## Computed values for chlorine-doped crystals: maximum gap near the Fermi level and substitution energy

For each of 10 chlorine-doped crystals, the table gives the maximum gap near the Fermi level and substitution energy as calculated with PBEsol in GPAW 26.7.0.

```
crystal      crystal structure                                                                defect  max. gap near the Fermi level (eV)  substitution energy (eV)
SrLi4Se2Br2             P4/mmm                                            Cl-doped, cell of 36 atoms                                 2.7                      0.40
ZrTi3O8                     Cm                                            Cl-doped, cell of 36 atoms                                 2.5                      2.97
K2Se                    I4/mmm   Cl-doped, +1.5% biaxial strain in the (001) plane, cell of 24 atoms                                 1.8                     -0.09
Na6ZnSe4                P6_3mc                                            Cl-doped, cell of 44 atoms                                 1.6                      0.26
ZnSe                      Imm2  Cl-doped, −0.75% biaxial strain in the (110) plane, cell of 32 atoms                                 1.1                      1.26
SrBi2O6                  P-31m                                            Cl-doped, cell of 27 atoms                                 1.0                      0.87
MgZn5O6                   P3m1                                            Cl-doped, cell of 36 atoms                                 0.7                      2.28
ZnCdSeS                   P3m1                                            Cl-doped, cell of 36 atoms                                 0.7                      0.32
MgZnCdO3                    Cm                                            Cl-doped, cell of 24 atoms                                 0.6                      2.12
Cd4TeSeS2                 Pmm2                                            Cl-doped, cell of 32 atoms                                 0.2                      0.31
```

Judged from this table, substitution energy and maximum gap near the Fermi level are not related in any obvious manner. The 6 crystals that contain selenium have a mean substitution energy of 0.41 eV, against 2.06 eV for the rest.